We start from a table of 18 crystals that contain yttrium. The columns give the density and volume per atom, which were obtained from MACE-MPA-0 calculations run in MACE 0.3.16. One column is different: the mean atomic mass is simply taken from the formula of each crystal.

| crystal | density (g/cm³) | volume per atom (Å³) | mean atomic mass (u) |
|---|---|---|---|
| YRe2SiC (Cmcm) | 10.6 | 15.7 | 100 |
| Sr2YTaO6 (I4/m) | 6.2 | 14.6 | 54 |
| Lu3YNi4Sb4 (P-43m) | 8.9 | 20.7 | 111 |
| YSc4N5 (R-3m) | 4.6 | 12.2 | 34 |
| YTaNi2Sn2 (R3m) | 8.8 | 19.6 | 104 |
| YAlInN3 (P4mm) | 6.1 | 12.5 | 45 |
| YNbZn2O6 (Cc) | 5.0 | 13.5 | 41 |
| RbYCr2O6 (P4/mmm) | 5.3 | 11.7 | 37 |
| YZr2Al3Ni3 (Imm2) | 5.8 | 16.7 | 59 |
| YCo2Ge2 (I4/mmm) | 7.3 | 16.0 | 70 |
| YSc2AlGaInN6 (C2) | 5.7 | 11.5 | 40 |
| YGa2N3 (Immm) | 6.5 | 11.6 | 45 |
| YAl4GaN6 (C2) | 4.9 | 9.8 | 29 |
| YAl3N4 (P3m1) | 3.8 | 12.4 | 28 |
| NaYO2 (I4_1/amd) | 4.2 | 14.1 | 36 |
| YFe2Ge2 (I4/mmm) | 7.2 | 16.0 | 69 |
| YHfRu2 (P4/mmm) | 10.5 | 18.5 | 117 |
| CsYBr2Cl2 (R3m) | 3.5 | 35.3 | 75 |

The largest volume per atom in the table belongs to CsYBr2Cl2 (35.3 Å³). The smallest belongs to YAl4GaN6 (9.8 Å³). Now compare mean atomic mass with volume per atom. On the whole, the crystals with a higher mean atomic mass are also the ones whose volume per atom is larger. A departure from this is found for YGa2N3 and NaYO2. Although the mean atomic mass of YGa2N3 is higher (45 u versus 36 u), its volume per atom is smaller (11.6 Å³ versus 14.1 Å³). Splitting the table helps here. The 6 crystals that contain nitrogen average 11.7 Å³ in volume per atom, while the rest average 17.7 Å³.